Table of band gap, ionisation energy and mean nearest-neighbour distance for single layers that contain oxygen

This table holds calculated band gap, ionisation energy and mean nearest-neighbour distance for 7 single layers that contain oxygen. The method is r2SCAN, the program GPAW 26.7.0.

\begin{tabular}{lrrr}
\hline
crystal & band gap (eV) & ionisation energy (eV) & mean nearest-neighbour distance (Å) \\
\hline
HfGeO3 & 3.139 & 6.103 & 2.0059 \\
VClO & 0.222 & 5.823 & 2.1061 \\
HfO2 & 5.447 & 8.260 & 2.1000 \\
MgO & 3.544 & 5.192 & 1.9855 \\
HfSnO3 & 3.829 & 5.832 & 2.0984 \\
WO2 & 1.504 & 6.548 & 2.0345 \\
SnO2 & 3.523 & 8.723 & 2.0862 \\
\hline
\end{tabular}

Across this table, mean nearest-neighbour distance and ionisation energy are not clearly related.